## Films that contain iodine: calculated surface energy, band gap and mean nearest-neighbour distance

What follows is a table of 13 films that contain iodine together with their surface energy, band gap and mean nearest-neighbour distance, each value calculated with PBEsol in GPAW.

```
crystal,crystal structure,film,surface energy (J/m²),band gap (eV),mean nearest-neighbour distance (Å)
Cs2RbI3(110),I4/mmm,7.5 Å,0.1,4.0,3.6748
Rb2IBr(110),P4/mmm,7.1 Å,0.1,4.1,3.4402
AgAsPI(110),Pmm2,5.5 Å,0.1,0.3,2.4094
CsRbSiI5Br(010),Imm2,4.0 Å,0.1,1.0,2.8393
Cs3I2Br(110),P4/mmm,12.5 Å,0.1,3.6,3.7302
RbI(110),CsCl type,18.5 Å,0.1,3.2,3.7430
KPtS6I(11-20),P312,9.2 Å,0.1,0.0,2.3603
KNaI2(11-20),R-3m,9.4 Å,0.2,3.4,3.1806
NaI(110),rock salt,6.8 Å,0.2,3.0,3.1451
Zn2AsI(11-20),P3m1,6.2 Å,0.3,1.8,2.4356
BaIF(100),P4/nmm,11.5 Å,0.4,3.7,2.8858
SrZrPI(11-20),R3m,4.0 Å,0.7,0.0,2.7085
LuCuIN(11-20),P3m1,5.6 Å,0.8,1.0,2.0994
```

As a broad tendency, the crystals with a larger band gap are also the ones with a larger mean nearest-neighbour distance, though not in every case. The comparison between Rb2IBr(110) and RbI(110) departs from this pattern, since Rb2IBr(110) has the larger band gap, 4.1 eV against 3.2 eV, while its mean nearest-neighbour distance is smaller, 3.4402 Å against 3.7430 Å.